# Mean nearest-neighbour distance and density of crystals of space group Fm-3m that contain bromine

The numbers in this table are calculated, not measured: mean nearest-neighbour distance and density for 14 crystals of space group Fm-3m that contain bromine, from PET-MAD-S 1.6 runs in UPET. Mean atomic mass comes straight from the formula, not from the calculations.

```
crystal     mean nearest-neighbour distance (Å)  density (g/cm³)  mean atomic mass (u)
Na6BrClO2                                 2.436            2.601                  28.5
K6Br3N                                    2.957            2.109                  48.8
Cs2SBrF6                                  2.204            3.736                  49.2
Cs2SeBrF6                                 2.302            3.953                  53.9
Cs2TeBrF6                                 2.418            3.893                  58.7
K2SeBr6                                   2.830            3.657                  70.7
K2PtBr6                                   2.748            4.470                  83.6
Cs2CaZnBr6                                2.899            4.271                  85.1
RbK2BiBr6                                 3.156            3.252                  85.2
Cs2SeBr6                                  2.873            4.248                  91.6
Rb2PtBr6                                  2.764            4.819                  93.9
Cs2LiBiBr6                                2.992            4.567                  96.1
Cs2AgSbBr6                                3.037            4.581                  97.5
Cs2AuAsBr6                                2.913            5.182                 101.7
```

In most cases the crystal with the higher density also has the higher mean atomic mass. Cs2SeBrF6 and RbK2BiBr6 don't fit this. The density of Cs2SeBrF6 is higher (3.953 g/cm³ vs. 3.252 g/cm³), but its mean atomic mass of 53.9 u is lower than the 85.2 u of RbK2BiBr6. Although the atoms of RbK2BiBr6 are heavier on average than those of Cs2SeBrF6, RbK2BiBr6 is the less dense one. Its volume per atom is 43.5 Å³ compared with 22.6 Å³, and that more than makes up for the extra mass. In the series Cs2SBrF6 3.736 g/cm³, Cs2SeBrF6 3.953 g/cm³, Cs2TeBrF6 3.893 g/cm³, one element moves down its group, but the density neither rises nor falls all the way.